Below are 12 crystals of space group R3m. Their densities of states near the Fermi level were calculated with WC. The program was SIESTA 5.4.2. The structures used here come from an earlier relaxation with PBE. The mean atomic mass is not a result of the calculations. It follows from the formula.

| crystal | DOS within 0.2 eV of the Fermi level (states/eV per atom) | mean atomic mass (u) |
|---|---|---|
| Cd2AgAuBi2 | 0.360 | 157.9 |
| SiGe2Pb | 0.147 | 95.1 |
| TaNbCN | 0.292 | 75.0 |
| In2CO | 0.209 | 64.4 |
| ZnGeAsP | 0.231 | 61.0 |
| AlBSbAs | 0.190 | 58.6 |
| GeSnC2 | 0.061 | 53.8 |
| InCuO2 | 0.387 | 52.6 |
| Al2CoCu | 0.774 | 44.1 |
| Li4Mg2GaAu | 0.315 | 42.9 |
| Si4Ge2SnC3 | 0.127 | 41.2 |
| Si2GeC | 0.212 | 35.2 |

The density of states near the Fermi level ranges from 0.061 states/eV per atom for GeSnC2 to 0.774 states/eV per atom for Al2CoCu. Compare the density of states near the Fermi level with the mean atomic mass. No clear pattern appears. Split the table into two groups. The 5 crystals that contain germanium have a mean density of states near the Fermi level of 0.156 states/eV per atom. The rest have a mean of 0.361 states/eV per atom.